Calculated density of states near the Fermi level, net spin moment per atom and degree of spin polarisation near the Fermi level of crystals of space group I4/mmm

We calculated the density of states near the Fermi level, net spin moment per atom and degree of spin polarisation near the Fermi level of 11 crystals of space group I4/mmm with r2SCAN. The calculations used VASP 6.6.1. The table gives the results. The crystal structures were relaxed with PBE beforehand. The mean atomic mass comes from the chemical formula, not from the calculations.

```json
[
  {"crystal": "Ni3Pd2", "DOS within 0.2 eV of the Fermi level (states/eV per atom)": 1.227, "net moment per atom (μB)": 0.575, "degree of spin polarisation (%)": 71.82, "mean atomic mass (u)": 77.8},
  {"crystal": "ScCr5Sn2C2", "DOS within 0.2 eV of the Fermi level (states/eV per atom)": 0.788, "net moment per atom (μB)": 1.326, "degree of spin polarisation (%)": 39.60, "mean atomic mass (u)": 56.6},
  {"crystal": "Fe3Pt2", "DOS within 0.2 eV of the Fermi level (states/eV per atom)": 0.685, "net moment per atom (μB)": 1.907, "degree of spin polarisation (%)": 63.49, "mean atomic mass (u)": 111.5},
  {"crystal": "Tb2BiO2", "DOS within 0.2 eV of the Fermi level (states/eV per atom)": 0.545, "net moment per atom (μB)": 2.378, "degree of spin polarisation (%)": 77.83, "mean atomic mass (u)": 111.8},
  {"crystal": "Fe3Pd2", "DOS within 0.2 eV of the Fermi level (states/eV per atom)": 0.637, "net moment per atom (μB)": 1.852, "degree of spin polarisation (%)": 63.32, "mean atomic mass (u)": 76.1},
  {"crystal": "Sr2CrO4", "DOS within 0.2 eV of the Fermi level (states/eV per atom)": 0.425, "net moment per atom (μB)": 0.286, "degree of spin polarisation (%)": 100.00, "mean atomic mass (u)": 41.6},
  {"crystal": "Ni5Au3", "DOS within 0.2 eV of the Fermi level (states/eV per atom)": 1.311, "net moment per atom (μB)": 0.407, "degree of spin polarisation (%)": 75.28, "mean atomic mass (u)": 110.5},
  {"crystal": "Fe3Ni2", "DOS within 0.2 eV of the Fermi level (states/eV per atom)": 0.660, "net moment per atom (μB)": 1.946, "degree of spin polarisation (%)": 61.24, "mean atomic mass (u)": 57.0},
  {"crystal": "Zr2VN3", "DOS within 0.2 eV of the Fermi level (states/eV per atom)": 0.338, "net moment per atom (μB)": 0.384, "degree of spin polarisation (%)": 34.48, "mean atomic mass (u)": 45.9},
  {"crystal": "Sr2RhO4", "DOS within 0.2 eV of the Fermi level (states/eV per atom)": 0.323, "net moment per atom (μB)": 0.161, "degree of spin polarisation (%)": 87.19, "mean atomic mass (u)": 48.9},
  {"crystal": "Co2Pd", "DOS within 0.2 eV of the Fermi level (states/eV per atom)": 0.830, "net moment per atom (μB)": 1.377, "degree of spin polarisation (%)": 67.62, "mean atomic mass (u)": 74.8}
]
```

- The net spin moment per atom ranges from 0.161 μB for Sr2RhO4 to 2.378 μB for Tb2BiO2.
- Crystals with a larger net spin moment per atom tend to have a higher mean atomic mass.
- An exception is Fe3Ni2. Its net spin moment per atom of 1.946 μB is larger than the 0.407 μB of Ni5Au3. Its mean atomic mass of 57.0 u is lower than the 110.5 u of Ni5Au3.
- Co2Pd and Ni3Pd2 form another counterexample. The net spin moment per atom of Co2Pd is larger (1.377 μB against 0.575 μB), while its mean atomic mass is lower (74.8 u against 77.8 u).